Calculated Young's modulus and density for crystals of space group Cmmm

This table covers 17 crystals of space group Cmmm. For each crystal it gives Young's modulus and density. The values come from MACE-MPA-0 calculations run in MACE.

| crystal | Young's modulus (GPa) | density (g/cm³) |
|---|---|---|
| NbReW | 352 | 15.71 |
| Ir3O8 | 253 | 9.30 |
| Al4CoPtRh2 | 202 | 8.84 |
| Fe4Co3Pd | 206 | 8.57 |
| Pb6Te4SeS | 50 | 7.75 |
| SnPb3Te4 | 52 | 7.47 |
| TaNiO4 | 189 | 7.29 |
| TaSbO4 | 141 | 7.20 |
| ErNbO4 | 200 | 6.66 |
| Ti2NbN3 | 340 | 6.37 |
| Ti3NbN4 | 361 | 6.15 |
| Al5CoNi4 | 200 | 5.97 |
| TiNbAl2 | 162 | 4.91 |
| GeSnS2O2 | 93 | 4.89 |
| HfNb3S8 | 105 | 4.70 |
| YAl3N4 | 340 | 4.63 |
| MgZnO2 | 80 | 3.94 |

The density is highest for NbReW (15.71 g/cm³) and lowest for MgZnO2 (3.94 g/cm³). In this table, the Young's modulus and the density show no clear relation.